Below are the volume per atom and density of 17 crystals that contain barium. They were calculated with r2SCAN+D3(BJ)-ATM. The program was the unnamed code. Unlike the other columns, the mean atomic mass does not come from the calculations. It is read off the formula.

```
crystal      structure  volume per atom (Å³)  mean atomic mass (u)  density (g/cm³)
Ba2TaBiO6          R-3                  15.7                  76.1              8.1
BaSrZrHfO6      P4/nmm                  14.3                  59.1              6.8
Ba3TaNbO8          R3m                  17.3                  62.6              6.0
BaCaTi2O6       P4/mmm                  12.0                  36.9              5.1
Ba2TaAlO6       P4/mmm                  12.8                  57.9              7.5
KBa4Sb3O        I4/mcm                  36.1                 107.7              5.0
Ba2CuO2F          R-3m                  21.2                  64.9              5.1
BaHfAl2O6          R32                  10.7                  46.6              7.2
Ba2ZrTiO6         Pmm2                  13.9                  51.0              6.1
Ba2TaAlO6        Fm-3m                  12.6                  57.9              7.6
Ba6NO3F2          C2/m                  21.5                  77.0              5.9
Ba4Zr3TiO12      Im-3m                  14.2                  53.1              6.2
BaCaHf2O6        I-42m                  13.6                  63.0              7.7
Ba2NbBiO6       P4/mmm                  15.7                  67.3              7.1
BaNaP            P-62m                  28.0                  63.8              3.8
Ba2TaBiO6        Fm-3m                  15.8                  76.1              8.0
BaTiAl2O6          R32                  10.7                  33.5              5.2
```

The 4 crystals that contain aluminium have a mean volume per atom of 11.7 Å³. The remaining crystals have a mean of 18.4 Å³. As a rule, a larger volume per atom goes with a higher mean atomic mass in this table. BaNaP and Ba2TaBiO6 (R-3) go against this tendency. The volume per atom of BaNaP is larger, at 28.0 Å³ against 15.7 Å³. Yet its mean atomic mass is lower, at 63.8 u against 76.1 u. Ba3TaNbO8 and Ba2NbBiO6 form another exception. Ba3TaNbO8 has the larger volume per atom, at 17.3 Å³ against 15.7 Å³. Yet its mean atomic mass is lower, at 62.6 u against 67.3 u.